# Table of formation energy and mean nearest-neighbour distance for crystals of space group Cm

Below are formation energy and mean nearest-neighbour distance of 15 crystals of space group Cm. We calculated them with UPET at the PET-OMat-S level.

```
crystal     formation energy (eV/atom)  mean nearest-neighbour distance (Å)
GaInSbAs                       -0.1676                                 2.61
In6Sb5As                       -0.1258                                 2.81
Si3Ge5SnPb                      0.1195                                 2.48
Ge7Sn                           0.0239                                 2.51
CrAlB3                         -0.0959                                 1.95
YZrHfTi                         0.1376                                 3.03
Si6Ge3Sn2C                      0.2607                                 2.30
AlGa4InP6                      -0.4052                                 2.39
Mg2ZnHgTe4                     -0.5830                                 2.76
SrSiGe2S5                      -0.6147                                 2.38
SnC                             0.8610                                 1.97
Au4As5P                        -0.0151                                 2.43
Al4GaInN6                      -1.0041                                 1.92
Sn2Sb2Se5                      -0.3120                                 2.77
W3Si4Ge2                       -0.1716                                 2.62
```

The formation energy does not follow the mean nearest-neighbour distance in any obvious way.